Calculated mean nearest-neighbour distance and Debye temperature are given for 14 crystals of space group Pm-3m. The calculations used PET-OMAD-S and were run in UPET.

```
crystal,mean nearest-neighbour distance (Å),elastic Debye temperature (K)
Ti3InN4,2.1684,706.41
Hf3TaC4,2.2797,517.48
Ca4S3O,2.7352,490.12
TaO,2.0935,479.33
CdNi3C,2.0610,432.98
LuTi3H8,1.9342,415.82
YRh3B,2.2447,408.99
Sr3PbS4,2.9779,281.03
SrCa3Te4,3.1891,233.46
Cd3PbSe4,2.8779,222.45
Ca3PbTe4,3.1699,214.98
NaLi3I4,3.0252,191.83
Rb3LiI4,3.5411,118.50
Rb4I3Br,3.5981,111.61
```

A larger mean nearest-neighbour distance mostly goes with a lower Debye temperature in this set. The tendency does not hold for Hf3TaC4 compared with LuTi3H8. With a larger mean nearest-neighbour distance (2.2797 Å, against 1.9342 Å for LuTi3H8), Hf3TaC4 has a higher Debye temperature, 517.48 K against 415.82 K. Of the crystals listed, Ti3InN4 has the highest Debye temperature, at 706.41 K, and Rb4I3Br the lowest, at 111.61 K.